### Table of densities of states near the Fermi level for crystals that contain selenium

For 14 crystals that contain selenium, we calculated the densities of states near the Fermi level with LDA, running PySCF. Here is what came out. The crystal structures were relaxed beforehand with rev-vdW-DF2. We did not calculate the mean atomic mass. It is simply worked out from the formula.

```
crystal             DOS within 0.2 eV of the Fermi level (states/eV per atom)  mean atomic mass (u)
NiSe (P4/nmm)                                                           1.137                  68.8
ReWSe4 (P-6m2)                                                          0.606                 114.3
TaMoTeSe3 (P3m1)                                                        0.570                 106.9
MoSnSe4 (P2/m)                                                          0.544                  88.4
TaWTe2Se2 (P-6m2)                                                       0.492                 129.7
HfTaNbSe6 (P3m1)                                                        0.477                 102.9
Sn2TeSe2S (P3m1)                                                        0.470                  92.5
HfNbMoSe6 (P3m1)                                                        0.450                  93.5
TaWSe4 (P-6m2)                                                          0.431                 113.4
HfVSnSe6 (P3m1)                                                         0.356                  91.3
TaPt2Se6 (P-3m1)                                                        0.295                 116.1
Cd3SnTe2Se2 (P4mm)                                                      0.284                 108.6
WSn2Se3S3 (P3m1)                                                        0.267                  83.8
CdSnSe2 (P4mm)                                                          0.249                  97.3
```

None of the other crystals reaches the density of states near the Fermi level of NiSe, which is 1.137 states/eV per atom, and none goes below that of CdSnSe2, which is 0.249 states/eV per atom. As far as this table goes, the mean atomic mass and the density of states near the Fermi level look unrelated. Splitting the table, we find a mean density of states near the Fermi level of 0.362 states/eV per atom for the 6 crystals that contain tin and 0.557 states/eV per atom for the others.